Computed band gap, lattice parameter c and lattice parameter b for crystals of space group Fmm2 that contain zinc

This table gives calculated band gap, lattice parameter c and lattice parameter b for 8 crystals of space group Fmm2 that contain zinc. The calculations used r2SCAN and were run in the unnamed plane-wave code.

```
crystal       band gap (eV)  c (Å)  b (Å)
Zn2AlAgSe2S2            2.0  10.92   8.05
Mg2ZnHgTe2S2            1.4  11.81   8.66
Zn3CdTe2Se2             1.2  11.95   8.53
ZnCd3Te2Se2             1.0  12.40   8.87
TiZnCu2Se2S2            0.6  10.80   7.77
ZnAg2GeSe2S2            0.4  12.30   7.87
Th3LaZn2                0.0  10.97  10.90
ThLa3Zn2                0.0  11.43  11.41
```

The lattice parameter b and the lattice parameter c of these crystals show no evident connection. Averaged over the 3 crystals that contain tellurium, the lattice parameter c is 12.05 Å. The remaining crystals give a mean of 11.28 Å.